## Distance to the site's neighbours, change in volume per atom and maximum atomic spin moment of chromium-doped crystals

For 15 chromium-doped crystals, distance to the site's neighbours, change in volume per atom and maximum atomic spin moment were calculated with HSE06 in the unnamed plane-wave code and are tabulated below.

```
crystal   crystal structure                      defect  mean distance to neighbours (Å)  change in volume (%)  max. spin moment of an atom (μB)
BiFeO3                  R3c  Cr-doped, cell of 40 atoms                           2.1026                  -3.0                             4.072
InGaZnO4                R3m  Cr-doped, cell of 28 atoms                           2.0454                  -2.4                             2.693
HfO2               P4_2/nmc  Cr-doped, cell of 24 atoms                           1.8245                  -2.3                             1.767
Rh2WO6             P4_2/mnm  Cr-doped, cell of 36 atoms                           1.9364                  -1.6                             2.118
CaF2               fluorite  Cr-doped, cell of 24 atoms                           2.3185                  -0.9                             3.459
NbC               rock salt  Cr-doped, cell of 32 atoms                           2.1846                  -0.7                             2.552
VO2                    Pnma  Cr-doped, cell of 24 atoms                           1.9667                  -0.5                             2.556
AuSn              NiAs type  Cr-doped, cell of 32 atoms                           2.8474                  -0.4                             4.001
TiN               rock salt  Cr-doped, cell of 32 atoms                           2.0806                  -0.2                             2.486
MnPd              CsCl type  Cr-doped, cell of 32 atoms                           2.7498                   0.0                             4.526
CuInS2                I-42d  Cr-doped, cell of 40 atoms                           2.4684                   0.8                             4.037
Al2O3                  R-3c  Cr-doped, cell of 40 atoms                           1.9634                   0.9                             2.568
ZrSiO4             I4_1/amd  Cr-doped, cell of 48 atoms                           1.7333                   1.0                             1.600
SiO2               P4_2/mnm  Cr-doped, cell of 48 atoms                           1.8577                   1.2                             1.766
GaCuSe2               I-42d  Cr-doped, cell of 32 atoms                           2.5503                   1.2                             4.106
```

Among these crystals, Cr-doped MnPd shows the largest maximum atomic spin moment and Cr-doped ZrSiO4 the smallest, with 4.526 μB and 1.600 μB. Crystals with a larger maximum atomic spin moment mostly have a larger distance to the site's neighbours as well. Cr-doped InGaZnO4 and Cr-doped NbC run against this trend. The maximum atomic spin moment of Cr-doped InGaZnO4 is larger (2.693 μB against 2.552 μB), but its distance to the site's neighbours is smaller (2.0454 Å against 2.1846 Å).